Calculations with LDA in VASP 6.6.1 give the densities of the 10 crystals of space group Pm-3n shown in the table. The column for mean atomic mass reflects the formula alone, not the calculations.

```json
[
  {"crystal": "Be", "density (g/cm³)": 1.94, "mean atomic mass (u)": 9.0},
  {"crystal": "MgO", "density (g/cm³)": 2.41, "mean atomic mass (u)": 20.2},
  {"crystal": "C", "density (g/cm³)": 2.92, "mean atomic mass (u)": 12.0},
  {"crystal": "Si", "density (g/cm³)": 3.27, "mean atomic mass (u)": 28.1},
  {"crystal": "Se", "density (g/cm³)": 6.79, "mean atomic mass (u)": 79.0},
  {"crystal": "Sn", "density (g/cm³)": 7.45, "mean atomic mass (u)": 118.7},
  {"crystal": "Sb", "density (g/cm³)": 7.70, "mean atomic mass (u)": 121.8},
  {"crystal": "Zn", "density (g/cm³)": 7.90, "mean atomic mass (u)": 65.4},
  {"crystal": "Pd", "density (g/cm³)": 12.13, "mean atomic mass (u)": 106.4},
  {"crystal": "Os", "density (g/cm³)": 22.21, "mean atomic mass (u)": 190.2}
]
```

Crystals with a higher density generally have a higher mean atomic mass. The tendency does not hold for Zn and Sn: the density of Zn is higher (7.90 g/cm³ against 7.45 g/cm³), while its mean atomic mass is lower (65.4 u against 118.7 u). Sn is less dense than Zn despite its heavier atoms, because they take up more room, with a volume per atom of 26.4 Å³ against 13.8 Å³. The density ranges from 1.94 g/cm³ for Be to 22.21 g/cm³ for Os.